We calculated the net spin moment per atom and formation energy of 11 crystals of three elements with PBEsol. The calculations were run in VASP 6.6.1, and the results are collected in the table below.

| crystal | net moment per atom (μB) | formation energy (eV/atom) |
|---|---|---|
| TiNbO4 (Pc) | 0.14 | −2.90 |
| RbV2O5 (Pmmn) | 0.12 | −2.43 |
| MnAl3O6 (R3) | 0.40 | −2.72 |
| Fe2Pd3Pt3 (P4mm) | 1.07 | −0.13 |
| TiMnCo (Imma) | 0.23 | −0.33 |
| NdCdPd (P-62m) | 1.22 | −0.63 |
| CsCrCl3 (C2/m) | 0.80 | −1.41 |
| Fe7Ni2W (Amm2) | 1.50 | 0.03 |
| V3MoO8 (P2/m) | 0.32 | −2.35 |
| TaV3O8 (Amm2) | 0.33 | −2.45 |
| Al2Co3Ir3 (P-6m2) | 0.43 | −0.24 |

Of the crystals listed, Fe7Ni2W has the highest formation energy, at 0.03 eV/atom, and TiNbO4 has the lowest formation energy, at −2.90 eV/atom. The net spin moment per atom and the formation energy tend to go together here. Where the net spin moment per atom is larger, the formation energy is mostly higher as well. One exception is MnAl3O6. Its net spin moment per atom is larger than that of TiMnCo (0.40 μB against 0.23 μB), yet its formation energy is lower (−2.72 eV/atom against −0.33 eV/atom). A mean formation energy of −2.57 eV/atom is found for the 5 crystals that contain oxygen, against −0.45 eV/atom for all other crystals in the table.